This table contains calculated Poisson's ratio, lattice parameter a and elastic constant C11 for 8 crystals of the Cu3Au type. Method: PET-OMat-S. Program: UPET. The mean atomic mass is not a calculated result. It follows from the chemical formula.

| crystal | Poisson's ratio | a (Å) | mean atomic mass (u) | C11 (GPa) |
|---|---|---|---|---|
| Mn3Si | 0.235 | 3.60 | 48.22 | 138.84 |
| MnNi3 | 0.283 | 3.56 | 57.75 | 246.63 |
| InFe3 | 0.311 | 3.81 | 70.59 | 152.44 |
| Ni3Pd | 0.314 | 3.63 | 70.62 | 255.43 |
| YPd3 | 0.324 | 4.13 | 102.04 | 161.75 |
| Mg3Sc | 0.325 | 4.51 | 29.47 | 46.18 |
| Fe3Si | 0.333 | 3.57 | 48.91 | 230.65 |
| PrTl3 | 0.354 | 4.87 | 188.51 | 52.26 |

Mg3Sc has the lowest elastic constant C11 in the table, at 46.18 GPa. The highest elastic constant C11, 255.43 GPa, is found for Ni3Pd. A higher elastic constant C11 mostly goes with a smaller lattice parameter a in this set. Against the trend, Ni3Pd, although its elastic constant C11 (255.43 GPa) is higher than that of Fe3Si (230.65 GPa), has a lattice parameter a of 3.63 Å, which is larger than the 3.57 Å of Fe3Si. Elastic constant C11: 161.75 GPa (YPd3) against 138.84 GPa (Mn3Si). Lattice parameter a: 4.13 Å (YPd3) against 3.60 Å (Mn3Si). Here too the elastic constant C11 of YPd3 is higher and its lattice parameter a is larger, contrary to the tendency.